The table that follows reports the linear thermal expansion coefficient at 300 K, elastic constant C12 and elastic constant C13 of 14 crystals of space group R-3m that contain oxygen, each calculated with PBEsol in VASP.

| crystal | linear thermal expansion at 300 K (×10⁻⁶/K) | C12 (GPa) | C13 (GPa) |
|---|---|---|---|
| LiAlO2 | 12.03 | 88.7 | 32 |
| Ba2CuBrO2 | 11.55 | 39.6 | 32 |
| KLaO2 | 14.22 | 59.4 | 33 |
| RbLaO2 | 13.57 | 57.1 | 34 |
| RbYO2 | 12.62 | 54.2 | 36 |
| SrHgO2 | 7.97 | 34.2 | 51 |
| MgHgO2 | 11.06 | 49.7 | 58 |
| CaMgO2 | 12.08 | 81.7 | 68 |
| AlAgO2 | 7.22 | 85.9 | 74 |
| NaRhO2 | 11.11 | 92.4 | 75 |
| LiRhO2 | 15.70 | 122.8 | 77 |
| InAgO2 | 6.91 | 73.2 | 91 |
| CoCuO2 | 5.85 | 105.6 | 158 |
| CoPtO2 | 5.44 | 173.4 | 179 |

There is a broad tendency for the elastic constant C13 to be higher in crystals whose elastic constant C12 is higher. Compare LiAlO2 with MgHgO2. The elastic constant C12 is higher for LiAlO2 (88.7 GPa against 49.7 GPa), but the elastic constant C13 of LiAlO2 is lower (32 GPa against 58 GPa). Of all the entries, CoPtO2 reaches the highest elastic constant C12, 173.4 GPa, whereas SrHgO2 shows the lowest, 34.2 GPa.